### Maximum zone-centre phonon frequency without LO shift, volume per atom and formation energy for a set of crystals of space group C2/m that contain selenium

For 8 crystals of space group C2/m that contain selenium we tabulate the maximum zone-centre phonon frequency without LO shift, volume per atom and formation energy. These are computed results, obtained with PBE using VASP 6.6.1. With PBE, volumes tend to come out slightly too large, which makes densities slightly too low.

```
crystal,"max. phonon at Γ, no LO shift (cm⁻¹)",volume per atom (Å³),formation energy (eV/atom)
LiPSe2,384,21.93,-0.4986
Pb5Te4Se,109,34.26,-0.4384
Pb6Se5S,159,29.57,-0.5633
Bi4TeSeO4,400,20.00,-0.9319
Sb4Te3Se3,183,31.98,-0.1826
Pb5SeS4,210,27.68,-0.5464
Mg5Te3Se2,221,24.36,-0.9596
Nb2Se5,298,35.37,-0.4497
```

For the formation energy, the extremes are Sb4Te3Se3 (-0.1826 eV/atom) and Mg5Te3Se2 (-0.9596 eV/atom), the former being the highest and the latter the lowest. As a general trend, a crystal with a larger volume per atom tends to have a higher formation energy too. One case running against this is Pb6Se5S, whose volume per atom (29.57 Å³) exceeds that of LiPSe2 (21.93 Å³) while its formation energy (-0.5633 eV/atom) is lower than that of LiPSe2 (-0.4986 eV/atom). A further exception is Nb2Se5, which has a larger volume per atom than Sb4Te3Se3 (35.37 Å³ compared with 31.98 Å³) but a lower formation energy (-0.4497 eV/atom compared with -0.1826 eV/atom).